Table of distance to the site's neighbours and change in volume per atom for point defects in crystals that contain sodium

The table lists 14 point defects in crystals that contain sodium. For each, it gives the distance to the site's neighbours and change in volume per atom. The values were calculated with SevenNet-l3i5 in SevenNet.

| crystal | crystal structure | defect | mean distance to neighbours (Å) | change in volume (%) |
|---|---|---|---|---|
| Na3ClO | Pm-3m | 12.5% P | 2.549 | 8.2 |
| Na2Zn2O3 | P4_32_12 | Cl-doped, cell of 28 atoms | 2.405 | 5.5 |
| Na3AuS2 | R-3c | 25% As | 2.439 | 5.4 |
| Na3CuO2 | R-3c | Pt-doped, cell of 24 atoms | 1.934 | 2.8 |
| Na3VO4 | I-42m | Hf-doped, +2.4% biaxial strain in the (001) plane, cell of 32 atoms | 1.961 | 2.4 |
| Na3P | P6_3/mmc | Si-doped, cell of 24 atoms | 3.128 | 2.3 |
| NaScO2 | R-3m | Cd-doped, +4.5% biaxial strain in the (0001) plane, cell of 28 atoms | 2.570 | 0.9 |
| Na2MgC2O6 | R-3 | N-doped, cell of 44 atoms | 1.281 | 0.6 |
| NaFeAs | P4/nmm | Cd-doped, cell of 24 atoms | 2.962 | 0.5 |
| Na6ZnSe4 | P6_3mc | Cl-doped, cell of 44 atoms | 2.901 | 0.3 |
| NaBi2 | cubic Laves | Pb-doped, cell of 24 atoms | 3.284 | -0.1 |
| NaAlSi | P4/nmm | 12.5% Mg | 3.279 | -0.8 |
| K2NaCl3 | P-3m1 | O-doped, cell of 24 atoms | 2.983 | -1.8 |
| NaBi | P4/mmm | 25% Ge | 3.443 | -2.3 |

The distance to the site's neighbours ranged from 1.281 Å for N-doped Na2MgC2O6 to 3.443 Å for NaBi with 25% Ge. We saw a tendency in the table. Where the change in volume per atom was larger, the distance to the site's neighbours was mostly smaller. Na3ClO with 12.5% P went against this. Its change in volume per atom was larger than that of N-doped Na2MgC2O6 (8.2 % against 0.6 %). Yet its distance to the site's neighbours was larger: 2.549 Å against 1.281 Å.